# Elastic constant C11 and formation energy of crystals that contain tellurium

I ran PBE calculations in Quantum ESPRESSO for 12 crystals that contain tellurium, and the table collects their elastic constant C11 and formation energy.

| crystal | structure | C11 (GPa) | formation energy (eV/atom) |
|---|---|---|---|
| SrTe | rock salt | 75.2 | -1.75 |
| Y2Te2S | P-6m2 | 74.8 | -1.50 |
| SrTe2 | Pa-3 | 35.8 | -1.05 |
| CaPbTe2 | P4/mmm | 67.4 | -1.03 |
| Y2MgTe4 | P-6m2 | 37.0 | -1.02 |
| MgTe | wurtzite | 51.3 | -0.88 |
| Zn4TeSe3 | P-43m | 75.0 | -0.63 |
| Cd5Te2S3 | I-4m2 | 72.3 | -0.54 |
| Zn3Te2Se | P3m1 | 82.6 | -0.52 |
| CdTe | wurtzite | 54.2 | -0.45 |
| ZnCd2Te3 | P3m1 | 61.9 | -0.44 |
| BeTe | wurtzite | 115.8 | -0.36 |

Elastic constant C11 ranges from 35.8 GPa for SrTe2 up to 115.8 GPa for BeTe. I looked for a link between formation energy and elastic constant C11 here and did not find a clear one.